## Calculated mean nearest-neighbour distance and surface energy for films with (111) faces

The table below lists mean nearest-neighbour distance and surface energy for 9 films with (111) faces. All values were calculated with SevenNet-0 in SevenNet.

```
crystal,crystal structure,film,mean nearest-neighbour distance (Å),surface energy (J/m²)
HfRh3(111),Cu3Au type,6.8 Å,2.7497,1.885
CeB6(111),Pm-3m,9.5 Å,1.7867,1.472
Fe3Si(111),Cu3Au type,8.3 Å,2.4712,1.470
Cu3Au(111),Cu3Au type,8.6 Å,2.6218,1.049
NiSi2(111),fluorite,18.9 Å,2.3345,0.766
InAg3(111),Cu3Au type,7.3 Å,2.9746,0.577
La3In(111),Cu3Au type,11.7 Å,3.4673,0.487
Ge(111),Pm-3m,9.2 Å,2.5992,0.430
PbF2(111),fluorite,3.5 Å,2.5818,0.321
```

The mean nearest-neighbour distance of La3In(111) is the largest in the set (3.4673 Å). The mean nearest-neighbour distance of CeB6(111) is the smallest (1.7867 Å). No clear link between the surface energy and the mean nearest-neighbour distance appears in these results.